Results for crystals of three elements, net spin moment per atom and Fermi velocity

The table below lists net spin moment per atom and Fermi velocity for 18 crystals of three elements, all calculated with WC in FLEUR MaX-R8.1. All calculations start from structures already relaxed with PBEsol.

| crystal | structure | net moment per atom (μB) | mean Fermi velocity (×10⁵ m/s) |
|---|---|---|---|
| FeCoS2 | R-3m | 0.77 | 1.93 |
| InFeCo2 | Heusler | 1.27 | 5.79 |
| FeCo2Si | Heusler | 1.30 | 2.60 |
| CoPdPt | P3m1 | 0.85 | 3.87 |
| Fe2CoPd | Pmmm | 1.83 | 2.78 |
| GaCoCu2 | P4mm | 0.07 | 3.81 |
| Mn2SeS | P3m1 | 2.45 | 1.73 |
| Co2WSi | Heusler | 0.23 | 2.01 |
| MnFeCo | I4mm | 1.99 | 2.79 |
| FeCo2Pd | C2/m | 1.64 | 2.84 |
| LiFePt2 | P4/mmm | 0.95 | 3.62 |
| Al2CoNi | P2/m | 0.16 | 3.38 |
| CoCuRu2 | Pmm2 | 0.39 | 2.51 |
| MnNi2Sb | Heusler | 0.96 | 4.54 |
| Fe2PdPt | Pmmm | 1.61 | 4.53 |
| Co2NiGe | Heusler | 0.54 | 2.24 |
| AlFe2W | Heusler | 0.22 | 1.91 |
| Fe2CoPt | Pmmm | 1.78 | 2.81 |

Of all entries, InFeCo2 shows the highest Fermi velocity, 5.79 ×10⁵ m/s, and Mn2SeS the lowest, 1.73 ×10⁵ m/s. Net spin moment per atom and Fermi velocity show no clear relation here.